### Longitudinal speed of sound and elastic constant C44 of crystals that contain magnesium

The table lists longitudinal speed of sound and elastic constant C44 for 12 crystals that contain magnesium, calculated with MACE-MPA-0 in MACE 0.3.16.

| crystal | longitudinal speed of sound (km/s) | C44 (GPa) |
|---|---|---|
| Mg4Te2SeS (R3m) | 4.5 | 12.79 |
| Mg3HgSe2S2 (P3m1) | 4.3 | 15.17 |
| Mg2Pb (antifluorite) | 3.2 | 16.25 |
| MgSe (wurtzite) | 4.8 | 16.90 |
| Mg2Zn2SeS3 (P3m1) | 5.3 | 20.51 |
| MgZn2Cd3O6 (P31m) | 5.0 | 21.19 |
| MgBe2As2 (P-3m1) | 5.8 | 23.32 |
| Mg3Pd3P4 (P-43m) | 5.2 | 25.68 |
| MgPbO3 (R3c) | 5.3 | 64.41 |
| Mg4VN4 (P-43m) | 8.7 | 71.10 |
| Mg3SeO6 (R-3) | 7.8 | 75.62 |
| Mg2ScAl3O8 (R-3m) | 9.1 | 76.37 |

A higher elastic constant C44 tends to go with a higher longitudinal speed of sound in this set. The trend breaks for Mg2Pb and Mg4Te2SeS. Although the elastic constant C44 of Mg2Pb is higher, at 16.25 GPa against 12.79 GPa, its longitudinal speed of sound of 3.2 km/s is lower than the 4.5 km/s of Mg4Te2SeS. 4 entries contain oxygen. Their longitudinal speed of sound averages 6.8 km/s, compared with 5.2 km/s for the others.